**Mean nearest-neighbour distance and surface energy for a set of films with (110) faces that contain arsenic**

Below, 13 films with (110) faces that contain arsenic are listed together with their mean nearest-neighbour distance and surface energy. All values were obtained from calculations with PET-OMat-S in UPET.

```json
[
  {"crystal": "Sc5As4Se(110)", "crystal structure": "I4/m", "film": "18.1 Å", "mean nearest-neighbour distance (Å)": 2.6578, "surface energy (J/m²)": 1.08},
  {"crystal": "Ta5As4(110)", "crystal structure": "I4/m", "film": "20.8 Å", "mean nearest-neighbour distance (Å)": 2.6420, "surface energy (J/m²)": 0.87},
  {"crystal": "AlWAs(110)", "crystal structure": "I4mm", "film": "7.0 Å", "mean nearest-neighbour distance (Å)": 2.6353, "surface energy (J/m²)": 1.53},
  {"crystal": "MoAs2(110)", "crystal structure": "C2/m", "film": "12.1 Å", "mean nearest-neighbour distance (Å)": 2.5529, "surface energy (J/m²)": 1.03},
  {"crystal": "MoAs(110)", "crystal structure": "I4_1md", "film": "5.9 Å", "mean nearest-neighbour distance (Å)": 2.5273, "surface energy (J/m²)": 1.46},
  {"crystal": "BaNi2As2(110)", "crystal structure": "C2/m", "film": "11.8 Å", "mean nearest-neighbour distance (Å)": 2.4910, "surface energy (J/m²)": 0.51},
  {"crystal": "GaAs(110)", "crystal structure": "zinc blende", "film": "18.1 Å", "mean nearest-neighbour distance (Å)": 2.4800, "surface energy (J/m²)": 0.54},
  {"crystal": "AlAs(110)", "crystal structure": "zinc blende", "film": "10.1 Å", "mean nearest-neighbour distance (Å)": 2.4608, "surface energy (J/m²)": 0.71},
  {"crystal": "ZnGeAs2(110)", "crystal structure": "I-42d", "film": "6.1 Å", "mean nearest-neighbour distance (Å)": 2.4431, "surface energy (J/m²)": 0.57},
  {"crystal": "Al2AsP(110)", "crystal structure": "Pmn2_1", "film": "13.6 Å", "mean nearest-neighbour distance (Å)": 2.3787, "surface energy (J/m²)": 0.69},
  {"crystal": "CoCuAs4(110)", "crystal structure": "P-1", "film": "11.6 Å", "mean nearest-neighbour distance (Å)": 2.3577, "surface energy (J/m²)": 0.28},
  {"crystal": "Co2As2O7(110)", "crystal structure": "C2/m", "film": "5.0 Å", "mean nearest-neighbour distance (Å)": 1.7776, "surface energy (J/m²)": 0.48},
  {"crystal": "Mg2As2O7(110)", "crystal structure": "C2/m", "film": "10.2 Å", "mean nearest-neighbour distance (Å)": 1.7741, "surface energy (J/m²)": 0.46}
]
```

Among the crystals listed, Sc5As4Se(110) has the largest mean nearest-neighbour distance, at 2.6578 Å, and Mg2As2O7(110) the smallest, at 1.7741 Å. Crystals with a higher surface energy tend to have a larger mean nearest-neighbour distance as well. One departure is seen for MoAs(110), whose surface energy of 1.46 J/m² is higher than the 0.87 J/m² of Ta5As4(110), while its mean nearest-neighbour distance of 2.5273 Å is smaller than the 2.6420 Å of Ta5As4(110).